We report density and lattice parameter a of 8 crystals with the fcc structure, all computed with PBE+D3(BJ) using VASP 6.6.1.

| crystal | density (g/cm³) | a (Å) |
|---|---|---|
| Cs | 1.99 | 7.64 |
| Rb | 1.65 | 7.01 |
| Na | 1.12 | 5.14 |
| Sb | 7.77 | 4.70 |
| Ti | 4.84 | 4.03 |
| Al | 2.84 | 3.98 |
| Re | 21.02 | 3.89 |
| Rh | 12.53 | 3.79 |

Extremes of density: Re at 21.02 g/cm³ and Na at 1.12 g/cm³. A larger lattice parameter a tends to go with a lower density. Counter to this, the density of Cs (1.99 g/cm³) is higher than that of Na (1.12 g/cm³), although Cs has the larger lattice parameter a (7.64 Å against 5.14 Å).